Given below are substitution energy and distance to the site's neighbours of 9 point defects in crystals that contain gallium, as calculated with MACE-MPA-0 using MACE.

```
crystal    crystal structure                             defect  substitution energy (eV)  mean distance to neighbours (Å)
Ga3Sn                     Cm         Cd-doped, cell of 32 atoms                      0.14                             2.94
Al2Ga3Sb5                R3m         Pb-doped, cell of 30 atoms                      0.78                             2.92
GaInTe2                    –  Cd-doped, sheet, cell of 36 atoms                      0.33                             2.88
GaInAs2                  R3m          S-doped, cell of 28 atoms                     -0.43                             2.59
GaCo3               P6_3/mmc         Ge-doped, cell of 24 atoms                      0.05                             2.55
MnGaCo2              Heusler         Cu-doped, cell of 32 atoms                      0.87                             2.49
Al5Ga3As8               P3m1         Ge-doped, cell of 48 atoms                      0.81                             2.48
GaN              zinc blende         Pb-doped, cell of 32 atoms                      3.58                             2.20
YScGaN3                 P3m1         Si-doped, cell of 24 atoms                     -0.25                             2.07
```

Pb-doped GaN has the highest substitution energy in the table, at 3.58 eV. S-doped GaInAs2 has the lowest, at -0.43 eV. The substitution energy and the distance to the site's neighbours vary independently of each other in this set, as far as can be seen.

Defect energies are for neutral defects, with atoms exchanged with the pure elements.